**Computed lattice parameter c, longitudinal speed of sound and minimum optical phonon frequency of crystals of space group Amm2**

Using CP2K 2026.2 with LDA, we calculated the lattice parameter c, longitudinal speed of sound and minimum optical phonon frequency of 9 crystals of space group Amm2. Here are the numbers.

\begin{tabular}{lrrr}
\hline
crystal & c (Å) & longitudinal speed of sound (km/s) & min. optical phonon at Γ (cm⁻¹) \\
\hline
In2IBr & 12.0795 & 2.64 & 14.27 \\
GaIn3BiAs3 & 12.2987 & 3.67 & 21.50 \\
GaIn3SbAs3 & 12.1157 & 4.05 & 28.48 \\
AlGaIn2Sb3As & 12.3412 & 4.08 & 34.43 \\
Ca2InSb & 11.4653 & 4.06 & 45.06 \\
Al4SbAs3 & 11.4726 & 5.53 & 56.32 \\
Ca2CdSb & 11.4444 & 4.16 & 69.11 \\
Al4As3P & 11.1521 & 6.28 & 74.13 \\
Ca2AlSb & 11.2682 & 4.80 & 85.88 \\
\hline
\end{tabular}

Looking at the longitudinal speed of sound, Al4As3P comes out on top with 6.28 km/s, and In2IBr comes last with 2.64 km/s. Crystals with a higher longitudinal speed of sound tend to have a higher minimum optical phonon frequency as well, though not in every case. The trend does not hold for AlGaIn2Sb3As and Ca2InSb. The longitudinal speed of sound is 4.08 km/s for AlGaIn2Sb3As and 4.06 km/s for Ca2InSb, while the minimum optical phonon frequency is 34.43 cm⁻¹ for AlGaIn2Sb3As, which is lower than the 45.06 cm⁻¹ of Ca2InSb. With longitudinal speeds of sound of 4.08 km/s and 4.16 km/s, AlGaIn2Sb3As and Ca2CdSb are almost level, but the minimum optical phonon frequency separates them clearly: 34.43 cm⁻¹ against 69.11 cm⁻¹.

One limit to keep in mind: calculations of this kind do not show whether a crystal can be made, and some of these exist only on paper.